**Table: effective hole mass, minimum direct gap, elastic constant C12 and volume per atom of crystals that contain tin**

This table collects calculated effective hole mass, minimum direct gap, elastic constant C12 and volume per atom for 10 crystals that contain tin. The calculations used GFN1-xTB and were carried out in tblite.

```
crystal    structure  hole mass (mₑ)  minimum direct gap (eV)  C12 (GPa)  volume per atom (Å³)
Si9Sn          I-4m2           0.250                     0.39      38.93                22.823
Si6Ge7Sn          R3           0.180                     0.96      51.98                23.641
Si9Sn            I-4           0.274                     0.84      56.49                22.701
Si4SnC5        I-4m2           0.791                     2.15      57.37                11.658
Si9SnC2           P3           0.965                     0.85      83.82                18.201
Si4GeSnN8        R3m           0.793                     2.85      94.30                 9.492
Si5SnN8         R-3m           0.738                     2.21     100.00                 9.275
Si4SnC5          I-4           0.777                     2.38     113.11                11.587
Si5SnN8        F-43m           0.729                     3.01     125.35                 9.438
GeSnC14        P-42m           0.517                     3.37     249.06                 7.305
```

Across the table, GeSnC14 is at the top end of the elastic constant C12 range with 249.06 GPa, and Si9Sn (I-4m2) is at the bottom end with 38.93 GPa. There is an inverse tendency: where the elastic constant C12 is higher, the volume per atom is usually smaller.

Compare Si6Ge7Sn and Si9Sn (I-4m2): the elastic constant C12 is 51.98 GPa for Si6Ge7Sn and 38.93 GPa for Si9Sn (I-4m2), so Si6Ge7Sn has the higher elastic constant C12. Its volume per atom is nevertheless larger, at 23.641 Å³ against 22.823 Å³. For Si9Sn (I-4) and Si4SnC5 (I-4m2), the elastic constant C12 hardly differs (56.49 GPa against 57.37 GPa), whereas the volume per atom differs markedly (22.701 Å³ against 11.658 Å³).